Below are calculated values for 6 films with (10-10) faces. The table gives the band gap and ionisation energy, computed with r2SCAN+D4 in VASP 6.6.1. The crystal structures were relaxed beforehand with another method, PBEsol.

| crystal | crystal structure | film | band gap (eV) | ionisation energy (eV) |
|---|---|---|---|---|
| HgTe(10-10) | wurtzite | 16.0 Å | 0.43 | 5.0 |
| Mg2ZnO3(10-10) | P-3m1 | 10.4 Å | 0.35 | 4.0 |
| GaN(10-10) | wurtzite | 5.5 Å | 2.26 | 5.9 |
| Sr2MgH6(10-10) | P-3m1 | 18.7 Å | 2.25 | 3.0 |
| CdTe(10-10) | wurtzite | 15.9 Å | 1.65 | 5.5 |
| C(10-10) | P6_3/mmc | 4.3 Å, H-capped | 2.98 | 3.6 |

The ionisation energy is highest for GaN(10-10) (5.9 eV) and lowest for Sr2MgH6(10-10) (3.0 eV). No clear link between the band gap and the ionisation energy appears in these results.